# Calculated values of formation energy and density of states near the Fermi level for crystals of two elements

Here I collect 10 crystals of two elements and give their formation energy and density of states near the Fermi level, each calculated with r2SCAN+rVV10 using the unnamed code.

```
crystal              formation energy (eV/atom)  DOS within 0.2 eV of the Fermi level (states/eV per atom)
Ni4Mo (I4/m)                              -0.04                                                       0.97
ThIr2 (cubic Laves)                       -0.86                                                       0.90
PtRu5 (P-6m2)                              0.01                                                       0.88
LiPt8 (I4/mmm)                            -0.19                                                       0.88
TaIr5 (C2/m)                              -0.38                                                       0.80
InGe (zinc blende)                         0.28                                                       0.65
TiSi (Cmmm)                               -0.56                                                       0.51
IrO2 (rutile)                             -0.98                                                       0.47
Ta2Ni3 (P4/nmm)                           -0.28                                                       0.43
LiAu8 (I4/mmm)                            -0.15                                                       0.27
```

Of all the crystals here, InGe has the highest formation energy (0.28 eV/atom), while IrO2 has the lowest (-0.98 eV/atom). Knowing the formation energy of a crystal in this table tells me little about its density of states near the Fermi level.